## Results of a calculation of volume per atom, formation energy and net spin moment per atom for crystals that contain magnesium

In a series of VASP 6.6.1 calculations with PBE, the volume per atom, formation energy and net spin moment per atom were determined for 8 crystals that contain magnesium, and the table summarizes the outcome. The column giving the mean atomic mass is determined by the formula of each crystal rather than by the calculations. PBE usually gives volumes slightly larger than measured, and so densities slightly too low.

| crystal | structure | volume per atom (Å³) | formation energy (eV/atom) | net moment per atom (μB) | mean atomic mass (u) |
|---|---|---|---|---|---|
| Mg2Ga9Co3 | Cmcm | 15.36 | −0.183 | 0.00 | 60.92 |
| Mg4Ni3Ge | R32 | 15.10 | −0.194 | 0.00 | 43.24 |
| Mg2NiIr5B2 | P4/mbm | 12.88 | −0.372 | 0.06 | 109.00 |
| MgTiNi | P6_222 | 15.93 | −0.166 | 0.32 | 43.62 |
| MgRuO3 | R3c | 10.59 | −1.642 | 0.40 | 34.67 |
| MgMn3Ni8Sn4 | Pm-3m | 14.09 | −0.204 | 0.75 | 70.84 |
| MgMnO2 | R3m | 12.98 | −1.946 | 1.25 | 27.81 |
| Mg5Mn12Ga12 | I-43m | 15.36 | −0.014 | 1.28 | 55.77 |

The formation energy and the volume per atom broadly rise together: crystals whose formation energy is higher usually also have a larger volume per atom. An exception to the trend appears when Mg2NiIr5B2 is compared with MgMnO2. The formation energy of Mg2NiIr5B2, −0.372 eV/atom, is higher than that of MgMnO2, −1.946 eV/atom, and still its volume per atom is smaller, 12.88 Å³ against 12.98 Å³. Within the table, MgTiNi has the largest volume per atom, at 15.93 Å³, while MgRuO3 has the smallest, at 10.59 Å³.